# Mean nearest-neighbour distance and formation energy in a set of crystals that contain tin

Using UPET with PET-OMAD-S, we calculated the mean nearest-neighbour distance and formation energy for 15 crystals that contain tin. The table shows what came out. A calculation of this type does not establish that a crystal can be made, and some of the crystals considered here exist only on paper.

| crystal | mean nearest-neighbour distance (Å) | formation energy (eV/atom) |
|---|---|---|
| Cs2SnCl6 (Fm-3m) | 2.720 | -1.589 |
| Sc2CuSnN4 (P-6m2) | 2.059 | -0.610 |
| Si4GeSn (P3m1) | 2.401 | 0.088 |
| Sn3N4 (Fd-3m) | 2.122 | 0.044 |
| Na2HgSn (F-43m) | 3.119 | -0.238 |
| Si10Ge5Sn (P1) | 2.375 | 0.037 |
| Sn2Pb2SeS3 (Fmm2) | 2.842 | -0.497 |
| Ti3Sn (Cu3Au type) | 2.907 | -0.320 |
| SiSn (Pmm2) | 2.551 | 0.134 |
| GeSn2As4 (P2_1/m) | 2.544 | 0.187 |
| Hf2SnC (P6_3/mmc) | 2.459 | -0.854 |
| SiGe10Sn4C (Pm) | 2.403 | 0.221 |
| SiGeSn2 (P-4m2) | 2.612 | 0.088 |
| SnPb3Te2Se2 (Pm) | 3.016 | -0.419 |
| Ge2Sn (C2/m) | 2.519 | 0.033 |

We see no clear link between the mean nearest-neighbour distance and the formation energy among these crystals. Among the crystals that contain germanium, 6 in all, the mean formation energy is 0.109 eV/atom, while the remaining crystals average -0.483 eV/atom.